### Computed change in volume per atom, substitution energy and density of states near the Fermi level across point defects in crystals that contain mercury

Using Quantum ESPRESSO and PBEsol, we calculated the change in volume per atom, substitution energy and density of states near the Fermi level of 6 point defects in crystals that contain mercury, and the table that follows lists them for each crystal.

```
crystal    crystal structure                      defect  change in volume (%)  substitution energy (eV)  DOS within 0.4 eV of the Fermi level (states/eV per atom)
CaHg               CsCl type  Ga-doped, cell of 32 atoms                -0.389                       0.3                                                      0.579
HgPtSn          half-Heusler  Ni-doped, cell of 24 atoms                -1.694                       0.6                                                      0.434
InHgPt                  P3m1  Cd-doped, cell of 36 atoms                -0.053                       0.4                                                      0.385
LiHg               CsCl type  Pb-doped, cell of 32 atoms                 1.666                       0.3                                                      0.304
Hg2TeS                   R3m  Sb-doped, cell of 28 atoms                 1.488                       0.6                                                      0.240
Ba2CuHgO4             P4/mmm  Cs-doped, cell of 32 atoms                 0.070                       3.3                                                      0.158
```

If you plot the density of states near the Fermi level against the change in volume per atom, most points follow a falling trend, so a larger change in volume per atom usually means a lower density of states near the Fermi level. Not every pair follows the trend. Compare Pb-doped LiHg and Cs-doped Ba2CuHgO4: the change in volume per atom is 1.666 % for Pb-doped LiHg and 0.070 % for Cs-doped Ba2CuHgO4, while the density of states near the Fermi level is 0.304 states/eV per atom and 0.158 states/eV per atom, so here the density of states near the Fermi level is higher for the crystal whose change in volume per atom is larger.